The table that follows gives calculated values of density, mean nearest-neighbour distance and lattice parameter c for 6 crystals of space group I-42d that contain sulfur. All calculations were run in CP2K with PBE+D3.

```
crystal	density (g/cm³)	mean nearest-neighbour distance (Å)	c (Å)
CuInS2	4.73	2.3542	11.1161
GaCuS2	4.38	2.2965	10.5448
SnS2	3.69	2.4408	10.5226
AgGaS2	4.68	2.3559	10.4624
ZnBi2S4	5.57	2.4942	8.2966
CdBi2S4	5.92	2.6419	8.2310
```

The lattice parameter c ranges from 8.2310 Å for CdBi2S4 to 11.1161 Å for CuInS2. The table shows a general tendency for the mean nearest-neighbour distance to decrease with increasing lattice parameter c, even if individual crystals depart from it. A comparison of CuInS2 with GaCuS2 runs the other way. With 11.1161 Å against 10.5448 Å, the lattice parameter c of CuInS2 is larger, while its mean nearest-neighbour distance, 2.3542 Å against 2.2965 Å, is larger.